For 7 crystals of space group Cm the table gives band gaps. The numbers were calculated with r2SCAN+D3(BJ), run in GPAW. Structure relaxation was done first, with LDA, and the values here build on those structures. The mean atomic mass column comes from the formula alone, not from the calculations.

| crystal | mean atomic mass (u) | band gap (eV) |
|---|---|---|
| Ge9Sn | 77.24 | 0.000 |
| SiGe18Sn | 72.71 | 0.320 |
| SiGe9 | 68.18 | 0.596 |
| Ga3AlAs4 | 66.98 | 1.286 |
| Al4Cd2Se5S3 | 58.84 | 2.225 |
| AlGa3P4 | 45.01 | 1.803 |
| Ga3AlN4 | 36.52 | 3.225 |

Ga3AlN4 has the largest band gap in the table, 3.225 eV, while Ge9Sn has the smallest, 0.000 eV. On the whole, the crystals with a larger band gap are the ones with a lower mean atomic mass. The trend fails for Al4Cd2Se5S3 and AlGa3P4. Al4Cd2Se5S3 leads in band gap, 2.225 eV to 1.803 eV, and yet its mean atomic mass of 58.84 u is higher than the 45.01 u of AlGa3P4. For the 3 crystals that contain germanium, the mean band gap comes to 0.305 eV. The others average 2.135 eV.